For 6 crystals of two elements, the densities of states near the Fermi level were calculated with PW91 using Quantum ESPRESSO, and the results are collected in the following table. Structural relaxation was done separately, with LDA, before the properties were calculated. The mean atomic mass needs no calculation, since it is determined by the formula of each crystal.

| crystal | DOS within 0.2 eV of the Fermi level (states/eV per atom) | mean atomic mass (u) |
|---|---|---|
| Zr2Zn (I4/mmm) | 1.060 | 82.61 |
| Zr2Ag (I4/mmm) | 0.653 | 96.77 |
| Zr2Au (I4/mmm) | 0.528 | 126.47 |
| InSn4 (Ccce) | 0.523 | 117.93 |
| AuSn4 (Ccce) | 0.410 | 134.36 |
| PtSn4 (Ccce) | 0.307 | 133.98 |

The values of density of states near the Fermi level span the interval between PtSn4, at 0.307 states/eV per atom, and Zr2Zn, at 1.060 states/eV per atom. As a rule, though not without exceptions, the crystals whose mean atomic mass is higher are those whose density of states near the Fermi level is lower. Not every pair follows this rule. With 126.47 u against 117.93 u, Zr2Au has a higher mean atomic mass than InSn4, but its density of states near the Fermi level is higher: 0.528 states/eV per atom compared with 0.523 states/eV per atom. Averaged over the 3 crystals that contain zirconium, the density of states near the Fermi level is 0.747 states/eV per atom. For the remaining crystals the mean is 0.413 states/eV per atom.